Formation energy, band gap and mean nearest-neighbour distance for a set of crystals that contain rubidium

For 13 crystals that contain rubidium, the formation energy, band gap and mean nearest-neighbour distance were computed with PBEsol, using the unnamed code. The results are given in the table. Unlike the other columns, the mean atomic mass follows from the chemical formula and needs no calculation.

```
crystal         structure  formation energy (eV/atom)  mean atomic mass (u)  band gap (eV)  mean nearest-neighbour distance (Å)
RbK2Nb3O9            P3m1                       -2.58                 39.09            2.3                                 2.07
RbSrCO3F            P-6m2                       -2.49                 36.01            4.2                                 1.84
RbCOF3             P2_1/c                       -2.07                 28.41            6.3                                 1.60
RbY2CuS4             Cmcm                       -1.73                 56.88            0.9                                 2.57
CsRbPb2IBr2Cl3       Pmm2                       -1.40                102.58            1.6                                 3.04
RbFeCl4            P4/mmm                       -1.15                 47.19            0.4                                 2.55
RbLuTe2            I4/mcm                       -1.11                128.91            1.6                                 3.12
CsRbSnI6            F-43m                       -1.10                122.05            0.0                                 3.13
Rb2SnI6             Fm-3m                       -1.07                116.78            0.0                                 3.13
RbBrO3                R3m                       -0.75                 42.67            3.8                                 1.94
RbSe2              I4/mmm                       -0.48                 81.14            0.0                                 2.63
RbAlCuN2            P-4m2                       -0.17                 40.80            0.0                                 2.17
RbTe2Se6             R-3m                       -0.05                 90.50            0.0                                 2.72
```

Of the crystals in the table, 4 contain oxygen. Their mean band gap is 4.2 eV, while the others average 0.5 eV. The formation energy and the band gap tend to move in opposite directions here: a higher formation energy usually comes with a smaller band gap. The trend does not hold for RbBrO3 and RbY2CuS4. The formation energy is -0.75 eV/atom for RbBrO3 and -1.73 eV/atom for RbY2CuS4, while the band gap is 3.8 eV and 0.9 eV respectively, so the band gap of RbBrO3 is larger. RbCOF3 and RbK2Nb3O9 do not follow the tendency either. Although the formation energy of RbCOF3 is higher (-2.07 eV/atom versus -2.58 eV/atom), RbCOF3 has a band gap that is larger than that of RbK2Nb3O9, 6.3 eV versus 2.3 eV.